Calculated maximum zone-centre phonon frequency without LO shift, longitudinal speed of sound and Debye temperature of crystals that contain silicon

Below are maximum zone-centre phonon frequency without LO shift, longitudinal speed of sound and Debye temperature of 18 crystals that contain silicon, calculated with PET-OMat-S using UPET.

| crystal | max. phonon at Γ, no LO shift (cm⁻¹) | longitudinal speed of sound (km/s) | elastic Debye temperature (K) |
|---|---|---|---|
| Si3SnC4 (P-43m) | 785.44 | 9.3 | 838 |
| ZrTiVSi6 (P2) | 395.19 | 7.7 | 623 |
| Si3Sn3N8 (R3) | 919.99 | 7.3 | 561 |
| Si2GeC (P-4m2) | 598.22 | 6.9 | 494 |
| CoNiMoSi3 (R3m) | 359.75 | 6.5 | 453 |
| W3Si5Ge (Fmm2) | 414.96 | 6.4 | 529 |
| IrRu3Si4 (Pm) | 427.41 | 6.3 | 477 |
| CoRu3Si8 (R-3m) | 336.87 | 6.2 | 357 |
| Si9Pb (R3m) | 489.95 | 6.2 | 423 |
| NbCoSi2 (P4/mmm) | 389.63 | 6.1 | 391 |
| Zr2TaSi2 (P4/mbm) | 428.86 | 6.0 | 442 |
| Hf5SiN8 (F-43m) | 815.57 | 5.9 | 438 |
| WSiGe (Pmmn) | 401.66 | 5.8 | 478 |
| Hf3Co4Ni2Si6 (C2/m) | 505.84 | 5.8 | 437 |
| TiTaSi2 (R-3m) | 376.24 | 5.0 | 294 |
| PdPtSiGe (Pm) | 363.11 | 4.5 | 291 |
| Ag4SiGeS6 (P1) | 536.46 | 4.0 | 222 |
| CdSiAs2 (R3m) | 381.42 | 3.9 | 199 |

The Debye temperature is highest for Si3SnC4 and lowest for CdSiAs2, at 838 K and 199 K respectively. As a rule, the entries with a higher Debye temperature are also those with a higher longitudinal speed of sound. WSiGe and CoRu3Si8 go against this: WSiGe has the higher Debye temperature of the two (478 K against 357 K), yet its longitudinal speed of sound is lower, 5.8 km/s against 6.2 km/s.